Below are density of states near the Fermi level, volume per atom and Fermi velocity of 11 crystals of space group P4/mmm, all computed with PBEsol in VASP.

| crystal | DOS within 0.2 eV of the Fermi level (states/eV per atom) | volume per atom (Å³) | mean Fermi velocity (×10⁵ m/s) |
|---|---|---|---|
| Co2RhRu | 1.4 | 11.821 | 3.6 |
| NbCo2Cu | 0.2 | 11.916 | 4.1 |
| V2CrAu | 1.1 | 13.506 | 2.7 |
| MnFePt2 | 1.2 | 13.585 | 3.2 |
| Nb2SiN | 0.6 | 13.765 | 5.5 |
| Ti2AlCo | 1.2 | 14.046 | 2.5 |
| Zr2NiPt | 1.1 | 17.060 | 4.0 |
| GaCuSe2 | 0.4 | 17.817 | 7.6 |
| In2Pd | 0.4 | 20.796 | 9.8 |
| ZnPbSeS | 0.2 | 22.410 | 7.2 |
| MgCdTe2 | 0.3 | 26.568 | 4.2 |

Crystals with a higher density of states near the Fermi level mostly have a lower Fermi velocity. Against this tendency, the density of states near the Fermi level of GaCuSe2 exceeds that of NbCo2Cu (0.4 states/eV per atom against 0.2 states/eV per atom), while its Fermi velocity is higher: 7.6 ×10⁵ m/s against 4.1 ×10⁵ m/s. The tendency also fails for Co2RhRu and V2CrAu. Although the density of states near the Fermi level of Co2RhRu is higher (1.4 states/eV per atom against 1.1 states/eV per atom), its Fermi velocity is higher (3.6 ×10⁵ m/s against 2.7 ×10⁵ m/s).